# Computed transverse speed of sound, mean nearest-neighbour distance and longitudinal speed of sound for crystals of four elements

The values in this table come from MACE-MPA-0 calculations in MACE 0.3.16 and cover the transverse speed of sound, mean nearest-neighbour distance and longitudinal speed of sound of 18 crystals of four elements.

```
crystal,structure,transverse speed of sound (km/s),mean nearest-neighbour distance (Å),longitudinal speed of sound (km/s)
SrZnAl2As,P3m1,1.480,2.65,3.61
ErBi2ClO4,P4/mmm,1.924,2.41,3.64
Ba2ZnHgO4,P4/mmm,1.918,2.20,3.66
Zn3Cd2Se4S,R3m,1.984,2.49,3.92
Na2MgSeS,I2_12_12_1,2.390,2.69,4.39
Sr2CrMoO8,I-4m2,2.229,1.88,4.63
LiSn2BiO6,R3,2.754,2.11,5.01
Fe6Ni2AsP3,Pm,2.749,2.23,5.33
MnCdSn2O6,R3,2.724,2.10,5.63
TiAlBi2O6,P4/mmm,3.065,2.07,5.63
TiTaNbRu9,P4mm,2.842,2.74,5.67
Ba3Zr2HfO9,P-3m1,3.656,2.29,6.38
Ca2MgNi3H9,P-3m1,3.657,1.87,6.53
FeCoW4B4,C2/m,3.782,2.10,6.81
CaMgGe4O10,P1,3.865,1.84,6.90
Y3Sc2AlN6,Cm,4.143,2.22,7.57
ZrTiVN3,Imm2,3.914,2.12,7.63
TiVMo2N4,P3m1,4.855,2.13,9.01
```

The highest transverse speed of sound belongs to TiVMo2N4 (4.855 km/s), the lowest to SrZnAl2As (1.480 km/s). The table shows a tendency for the longitudinal speed of sound to increase along with the transverse speed of sound. Counter to this tendency, the longitudinal speed of sound of LiSn2BiO6 (5.01 km/s) is lower than that of MnCdSn2O6 (5.63 km/s), even though the transverse speed of sound of LiSn2BiO6 is higher (2.754 km/s vs 2.724 km/s). Averaged over the 3 crystals that contain nitrogen, the transverse speed of sound is 4.304 km/s, compared with 2.735 km/s for the rest.